Minimum direct gap, surface energy and mean nearest-neighbour distance of films that contain aluminium

The table lists the minimum direct gap, surface energy and mean nearest-neighbour distance of 10 films that contain aluminium, calculated with PBEsol in Quantum ESPRESSO.

```
crystal	crystal structure	film	minimum direct gap (eV)	surface energy (J/m²)	mean nearest-neighbour distance (Å)
AlN(001)	rock salt	18.2 Å	3.43	1.6	2.016
AlCuO2(11-20)	P6_3/mmc	4.3 Å	1.35	1.6	1.799
AlInO3(010)	Cc	6.1 Å	2.15	1.3	1.786
Sc3Al2N5(110)	I4/mmm	6.5 Å	0.97	1.2	2.061
La2ScAlO6(11-20)	R-3	11.1 Å	3.89	1.2	2.001
AlP(110)	zinc blende	5.8 Å	0.50	1.1	2.341
AlAs(11-20)	wurtzite	18.0 Å	1.52	0.7	2.442
Al3In2As5(100)	I-4m2	8.3 Å	1.29	0.7	2.484
Al3Sb2As(010)	Imm2	12.7 Å	1.00	0.6	2.529
AlGa2As2N(100)	Imm2	3.7 Å	0.38	0.6	2.133
```

In most pairs of crystals, the one with the larger mean nearest-neighbour distance has the lower surface energy. Compare AlAs(11-20) and AlGa2As2N(100): the mean nearest-neighbour distance is 2.442 Å against 2.133 Å, so larger for AlAs(11-20), but the surface energy of AlAs(11-20), 0.7 J/m², is higher than the 0.6 J/m² of AlGa2As2N(100). Al3Sb2As(010) has the largest mean nearest-neighbour distance in the table, 2.529 Å, and AlInO3(010) the smallest, 1.786 Å. Similar in mean nearest-neighbour distance, at 2.016 Å and 2.001 Å, AlN(001) and La2ScAlO6(11-20) differ clearly in surface energy, at 1.6 J/m² and 1.2 J/m².